## Crystals of space group P3m1: maximum zone-centre phonon frequency without LO shift, minimum optical phonon frequency, formation energy and mean nearest-neighbour distance

We calculated the maximum zone-centre phonon frequency without LO shift, minimum optical phonon frequency, formation energy and mean nearest-neighbour distance of 9 crystals of space group P3m1 with MACE-MPA-0, using MACE, and collected the results in the table.

\begin{tabular}{lrrrr}
\hline
crystal & max. phonon at Γ, no LO shift (cm⁻¹) & min. optical phonon at Γ (cm⁻¹) & formation energy (eV/atom) & mean nearest-neighbour distance (Å) \\
\hline
LaLu2AlO6 & 640 & -104.8 & -3.3027 & 2.146 \\
TiVMo2N4 & 588 & 104.1 & -0.8344 & 2.130 \\
CrMoN2 & 588 & 114.6 & -0.4202 & 2.096 \\
MgZnHgO3 & 554 & 29.8 & -1.5010 & 2.035 \\
NiIrRuSi6 & 344 & 48.1 & -0.3913 & 2.404 \\
AlGa4InAs6 & 335 & 31.5 & -0.3394 & 2.503 \\
Zn3HgSeS3 & 309 & 33.4 & -0.5966 & 2.405 \\
Co3Ni2Ru & 256 & 71.4 & 0.0878 & 2.485 \\
Cu7Ag2Sn3 & 177 & -25.5 & 0.0778 & 2.654 \\
\hline
\end{tabular}

The mean nearest-neighbour distance ranges from 2.035 Å for MgZnHgO3 up to 2.654 Å for Cu7Ag2Sn3. Compare the mean nearest-neighbour distance and maximum zone-centre phonon frequency without LO shift columns: a larger mean nearest-neighbour distance tends to go with a lower maximum zone-centre phonon frequency without LO shift. One pair that goes against it is LaLu2AlO6 (mean nearest-neighbour distance 2.146 Å, maximum zone-centre phonon frequency without LO shift 640 cm⁻¹) and MgZnHgO3 (mean nearest-neighbour distance 2.035 Å, maximum zone-centre phonon frequency without LO shift 554 cm⁻¹). LaLu2AlO6 has the larger mean nearest-neighbour distance, yet its maximum zone-centre phonon frequency without LO shift is higher. The table lists imaginary frequencies as negative numbers. If one appears, the structure is not stable in this form.